**Lattice parameter a and density of states near the Fermi level for a set of crystals of space group F-43m**

So far, 12 crystals of space group F-43m have been calculated with LDA in GPAW 26.7.0, and their lattice parameter a and density of states near the Fermi level are listed in the table.

| crystal | a (Å) | DOS within 0.2 eV of the Fermi level (states/eV per atom) |
|---|---|---|
| Li2InAu | 6.36 | 0.3 |
| LiMgAgSn | 6.55 | 0.2 |
| ZrNi4Cu | 6.57 | 0.6 |
| ZrInIr4 | 7.29 | 0.8 |
| LiAgPtSn | 6.33 | 0.3 |
| Li2InRh | 6.16 | 0.3 |
| Li2GaPd | 5.95 | 0.4 |
| TiNbCu4 | 6.75 | 1.7 |
| ScAlCdAu | 6.56 | 0.3 |
| Cd2AgSn | 6.89 | 0.5 |
| Li2CuSn | 6.13 | 0.2 |
| ZrHgIr4 | 7.29 | 0.9 |

Crystals with a higher density of states near the Fermi level mostly have a larger lattice parameter a as well, though not in every case. The trend does not hold for Li2GaPd and LiMgAgSn. Although Li2GaPd has the higher density of states near the Fermi level (0.4 states/eV per atom against 0.2 states/eV per atom), its lattice parameter a is smaller: 5.95 Å against 6.55 Å. For the rest of the table the mean density of states near the Fermi level is 0.8 states/eV per atom, whereas the 6 crystals that contain lithium average 0.3 states/eV per atom.